**Selenium-doped crystals: change in volume per atom and distance to the site's neighbours**

Below are 12 selenium-doped crystals. For each one, the table shows the change in volume per atom and distance to the site's neighbours that come out of our PBE calculations in GPAW 26.7.0.

| crystal | crystal structure | defect | change in volume (%) | mean distance to neighbours (Å) |
|---|---|---|---|---|
| CsBr | I4/mmm | Se-doped, −1.5% biaxial strain in the (001) plane, cell of 32 atoms | 0.179 | 3.6855 |
| In4Sb3As | P-43m | Se-doped, cell of 32 atoms | 1.073 | 2.8493 |
| In4As3P | P-43m | Se-doped, cell of 32 atoms | 1.658 | 2.7962 |
| Al2In4Sb5As | P3m1 | Se-doped, cell of 36 atoms | −0.238 | 2.7405 |
| Li3P | P6_3/mmc | Se-doped, cell of 24 atoms | 1.324 | 2.7329 |
| AlTlAsP | Pmm2 | Se-doped, cell of 32 atoms | 1.821 | 2.7179 |
| Al2GaIn2As5 | R3m | Se-doped, cell of 30 atoms | 1.275 | 2.6840 |
| AlGaBiSb | R3m | Se-doped, cell of 28 atoms | −0.309 | 2.6807 |
| GaSb | zinc blende | Se-doped, cell of 32 atoms | −0.027 | 2.6584 |
| GaAlAs2 | R3m | Se-doped, cell of 28 atoms | 1.186 | 2.5903 |
| AlP | zinc blende | Se-doped, cell of 32 atoms | 0.372 | 2.5592 |
| Ge3N4 | I-43d | Se-doped, cell of 28 atoms | 6.581 | 2.3609 |

Knowing the change in volume per atom of a crystal here tells us little about its distance to the site's neighbours. Of all these crystals, Se-doped Ge3N4 shows the smallest distance to the site's neighbours at 2.3609 Å, while Se-doped CsBr reaches 3.6855 Å, the largest distance to the site's neighbours here.